Summary of minimum direct gap and ionisation energy for films with (010) faces

Using the unnamed code with r2SCAN+D3(BJ), we calculated the minimum direct gap and ionisation energy of 9 films with (010) faces. The table summarizes the values. The calculations were performed on crystal structures previously relaxed with PBEsol.

| crystal | crystal structure | film | minimum direct gap (eV) | ionisation energy (eV) |
|---|---|---|---|---|
| Sc3AlN4(010) | C2/m | 4.6 Å | 0.631 | 3.6 |
| RbTlTe(010) | Pnma | 7.7 Å | 1.376 | 4.0 |
| AlGa2In3As3P3(010) | Cm | 12.2 Å | 1.558 | 5.3 |
| GaInN2(010) | Cm | 5.0 Å | 0.931 | 5.5 |
| CaZrS3(010) | Pnma | 7.4 Å | 1.651 | 5.7 |
| MgZnCdO3(010) | Cm | 6.6 Å | 1.945 | 5.9 |
| AlGaIn2As3P(010) | Cm | 10.3 Å | 1.476 | 5.3 |
| GeSn2N4(010) | P2_1/m | 8.3 Å | 0.402 | 5.9 |
| CdSbS2Br(010) | C2/m | 5.9 Å | 1.331 | 6.0 |

The minimum direct gap ranges from 0.402 eV for GeSn2N4(010) to 1.945 eV for MgZnCdO3(010). No consistent pattern links the minimum direct gap to the ionisation energy here. The 3 crystals that contain nitrogen have a mean minimum direct gap of 0.655 eV. For the others, the mean is 1.556 eV.